# Computed volume per atom and maximum zone-centre phonon frequency without LO shift across crystals of space group P4_2/mnm

The table below lists the volume per atom and maximum zone-centre phonon frequency without LO shift of 9 crystals of space group P4_2/mnm, all calculated with r2SCAN in VASP 6.6.1.

```
crystal  volume per atom (Å³)  max. phonon at Γ, no LO shift (cm⁻¹)
Ge                       26.0                                 294.9
AlN                      10.8                                 835.0
BeO                       7.1                                 989.4
AlSb                     31.1                                 333.1
VO2                       9.6                                 642.4
TiS2                     19.6                                 404.0
TaO2                     11.8                                 709.7
AlP                      21.4                                 467.8
AlAs                     23.9                                 379.2
```

The volume per atom ranges from 7.1 Å³ for BeO up to 31.1 Å³ for AlSb. On the whole, the volume per atom falls as the maximum zone-centre phonon frequency without LO shift rises: where the maximum zone-centre phonon frequency without LO shift is higher, the volume per atom is usually smaller. Not every pair follows the trend. Compare AlN and VO2: the maximum zone-centre phonon frequency without LO shift is 835.0 cm⁻¹ for AlN and 642.4 cm⁻¹ for VO2, while the volume per atom is 10.8 Å³ and 9.6 Å³, so here the volume per atom is larger for the crystal whose maximum zone-centre phonon frequency without LO shift is higher. Grouping the crystals gives the following means for the volume per atom: 9.5 Å³ for the 3 that contain oxygen, and 22.1 Å³ for the remainder.